The table lists the degree of spin polarisation near the Fermi level, density of states near the Fermi level and net spin moment per atom of 13 crystals that contain ruthenium, calculated with WC in SIESTA. Geometries were relaxed with PBEsol before the runs reported here. The mean atomic mass is not a calculated result but follows from the formula.

\begin{tabular}{lrrrrr}
\hline
crystal & structure & degree of spin polarisation (\%) & DOS within 0.2 eV of the Fermi level (states/eV per atom) & mean atomic mass (u) & net moment per atom (μB) \\
\hline
Co3Pd2RuSi3 & Amm2 & 31.9 & 0.872 & 63.88 & 0.2 \\
Mn3Ru3AsP2 & P-6 & 11.1 & 0.548 & 67.21 & 1.3 \\
ScFe2RuO6 & R3 & 78.0 & 0.381 & 35.37 & 0.1 \\
Sr2RuSnO6 & I4/m & 99.7 & 0.482 & 49.10 & 0.2 \\
NiCu2Ru & P4/mmm & 47.1 & 1.361 & 71.71 & 0.4 \\
SrRuO3 & I4/mcm & 19.4 & 0.533 & 47.34 & 0.3 \\
LaMnRuSi2 & I-4m2 & 11.1 & 0.421 & 70.22 & 0.5 \\
Sr2RuS2O2 & I4/mmm & 34.2 & 0.507 & 53.20 & 0.3 \\
Co2NiRu & P4/mmm & 5.9 & 1.379 & 69.41 & 0.9 \\
CaRuO3 & I4/mcm & 27.8 & 0.734 & 37.83 & 0.1 \\
V2FeRu & P4/mmm & 42.6 & 1.176 & 64.70 & 0.3 \\
FeRu2Sn & Heusler & 62.5 & 0.613 & 94.17 & 1.0 \\
Ru6GeSn & R-3m & 1.0 & 1.067 & 99.72 & 0.3 \\
\hline
\end{tabular}

Looking across the table, mean atomic mass and net spin moment per atom mostly move together, a higher mean atomic mass usually meaning a larger net spin moment per atom. Ru6GeSn runs against this trend: its mean atomic mass is higher than that of Mn3Ru3AsP2 (99.72 u against 67.21 u), yet its net spin moment per atom, at 0.3 μB, is smaller than the 1.3 μB of Mn3Ru3AsP2. Mean net spin moment per atom: 0.2 μB for the 5 crystals that contain oxygen, 0.6 μB for the others.